Survey of films with (110) faces with respect to work function and density of states near the Fermi level

The table below lists the work function and density of states near the Fermi level of 17 films with (110) faces, calculated with PBE in SIESTA. The atomic positions and cell parameters were fixed at the result of a preceding relaxation with PBEsol.

```
crystal        crystal structure                     film  work function (eV)  DOS within 0.2 eV of the Fermi level (states/eV per atom)
SrAg2(110)                  Imma                    4.0 Å                2.28                                                      0.313
NaInPtPb(110)              F-43m                    4.9 Å                2.71                                                      0.403
AlInCu(110)                 Fmmm                    4.4 Å                4.05                                                      0.458
WP2(110)                    C2/m                   11.6 Å                4.87                                                      0.462
AlNi(110)                      –  12 Å, Al at the surface                4.61                                                      0.478
ZrRu(110)              CsCl type                   13.7 Å                3.73                                                      0.609
YRh(110)               CsCl type                    7.2 Å                3.16                                                      0.646
MnAl2Co(110)              P4/mmm                    5.9 Å                4.51                                                      0.834
Al2CoRu(110)              P4/mmm                    8.2 Å                4.60                                                      0.937
CaHfZnIr(110)              F-43m                    4.7 Å                2.12                                                      0.980
FeRu2Sn(110)             Heusler                    8.7 Å                4.35                                                      1.002
Hf2Au(110)                I4/mmm                   11.3 Å                3.38                                                      1.048
Fe3Ni2(110)                 C2/m                    7.5 Å                4.01                                                      1.081
Ti2AlGa(110)                Pmmm                    6.9 Å                4.06                                                      1.133
Mn2CoNi(110)              P4/mmm                    4.0 Å                4.38                                                      1.212
MgTi(110)              CsCl type                   11.8 Å                3.46                                                      1.484
CoPt(110)                 P4/mmm                    5.6 Å                4.97                                                      1.620
```

- Sorting the crystals by density of states near the Fermi level does not bring out any consistent trend in the work function.
- The mean density of states near the Fermi level is 1.151 states/eV per atom for the 4 crystals that contain cobalt and 0.777 states/eV per atom for all other crystals in the table.
- At the two ends of the range in density of states near the Fermi level are SrAg2(110), with 0.313 states/eV per atom, and CoPt(110), with 1.620 states/eV per atom.